**Calculated Fermi velocity and mean nearest-neighbour distance of crystals that contain carbon**

None of the numbers below were measured. The Fermi velocity and mean nearest-neighbour distance of these 16 crystals that contain carbon were calculated with r2SCAN in GPAW.

| crystal | structure | mean Fermi velocity (×10⁵ m/s) | mean nearest-neighbour distance (Å) |
|---|---|---|---|
| NbVC | P3m1 | 2.684 | 2.0932 |
| Hf2AlC | Imm2 | 3.026 | 2.2690 |
| TaC | WC type | 3.828 | 2.2679 |
| ZrSiSnC | Pmm2 | 3.924 | 2.1833 |
| HfTaSiC | R3m | 4.167 | 2.3429 |
| WC | zinc blende | 4.476 | 2.0241 |
| TaC | NiAs type | 5.213 | 2.2746 |
| VMoC2 | R-3m | 5.255 | 2.1142 |
| MoC | WC type | 5.885 | 2.1919 |
| NbC | zinc blende | 5.937 | 2.0886 |
| MoC | rock salt | 6.018 | 2.1795 |
| SnC | rock salt | 6.505 | 2.3736 |
| Si3C | R3m | 6.758 | 2.0261 |
| W2C | CdI2 type | 7.157 | 2.1196 |
| TiNbCN | P4/mmm | 7.820 | 2.1807 |
| TaC | rock salt | 9.953 | 2.2325 |

TaC (rock salt) has the highest Fermi velocity in the table, at 9.953 ×10⁵ m/s, and NbVC the lowest, at 2.684 ×10⁵ m/s. Whatever the Fermi velocity, the mean nearest-neighbour distance seems to go its own way in this table.